The table below lists the maximum shift of a host atom and gap between filled and empty levels of 14 point defects in crystals that contain iodine, all calculated with PBE in the unnamed code.

| crystal | crystal structure | defect | max. shift of a host atom (Å) | gap between filled and empty levels (eV) |
|---|---|---|---|---|
| Cs2SnI6 | Fm-3m | Sn vacancy, cell of 35 atoms | 0.1 | 0.00 |
| CaZnPI | R3m | P vacancy, cell of 27 atoms | 0.1 | 0.00 |
| Cs2HgPdI6 | I4/mmm | Hg-on-Pd antisite, cell of 40 atoms | 0.2 | 0.41 |
| TlI | I4/mmm | Tl interstitial, +1% biaxial strain in the (001) plane, cell of 33 atoms | 0.3 | 0.00 |
| BiSI | Pnma | S vacancy, cell of 23 atoms | 0.5 | 1.56 |
| Hg3AsSe3SI | P6_3mc | Hg interstitial, cell of 37 atoms | 0.6 | 0.70 |
| CuAg3I4 | P-43m | O interstitial, cell of 33 atoms | 0.7 | 0.91 |
| NaLiI6O16 | P-4 | O vacancy (site 4 of 4), cell of 23 atoms | 0.8 | 1.20 |
| TlGeI3 | Cmcm | Ge-on-I antisite (site 2 of 2), cell of 30 atoms | 0.8 | 0.21 |
| AgBiAsI | R3m | I-on-Bi antisite, cell of 28 atoms | 0.9 | 0.17 |
| MgCdPI | P3m1 | P vacancy, −1% biaxial strain in the (0001) plane, cell of 35 atoms | 0.9 | 0.00 |
| AgI | I-4m2 | I vacancy, +3% biaxial strain in the (001) plane, cell of 31 atoms | 1.0 | 0.00 |
| CsCu2I3 | Cmcm | Cs interstitial, cell of 25 atoms | 1.3 | 0.00 |
| K2MnPI | Ima2 | K interstitial, cell of 31 atoms | 2.6 | 0.18 |

We see no clear connection between the gap between filled and empty levels and the maximum shift of a host atom in these crystals.